The table below lists the product of resistivity and mean free path, volume per atom and Fermi velocity of 9 elemental crystals, all calculated with r2SCAN+rVV10 in the unnamed code.

| crystal | resistivity × mean free path (×10⁻¹⁶ Ω m²) | volume per atom (Å³) | mean Fermi velocity (×10⁵ m/s) |
|---|---|---|---|
| Cu (R-3m) | 6.79 | 11.3 | 10.565 |
| Cu (fcc) | 6.52 | 11.3 | 11.389 |
| Rh (fcc) | 3.22 | 13.6 | 6.444 |
| Rh (P6_3/mmc) | 4.00 | 13.6 | 4.360 |
| Rh (hcp) | 3.67 | 13.6 | 4.248 |
| Rh (bcc) | 4.13 | 14.2 | 4.578 |
| Pd (fcc) | 4.40 | 14.7 | 2.940 |
| Pd (P6_3/mmc) | 4.82 | 14.7 | 2.439 |
| Pd (R-3m) | 4.75 | 14.8 | 2.412 |

Cu (fcc) has the highest Fermi velocity in the table at 11.389 ×10⁵ m/s, and Pd (R-3m) the lowest at 2.412 ×10⁵ m/s. On the whole, volume per atom goes down as Fermi velocity goes up: where the Fermi velocity is higher, the volume per atom tends to be smaller.

Compare Rh (bcc) and Rh (hcp): Rh (bcc) has a Fermi velocity of 4.578 ×10⁵ m/s and Rh (hcp) one of 4.248 ×10⁵ m/s, so Rh (bcc) has the higher Fermi velocity. Its volume per atom is larger, though: 14.2 Å³ for Rh (bcc), 13.6 Å³ for Rh (hcp). Splitting the table: 3 crystals contain palladium, and their mean Fermi velocity is 2.597 ×10⁵ m/s, against 6.931 ×10⁵ m/s for the remaining ones.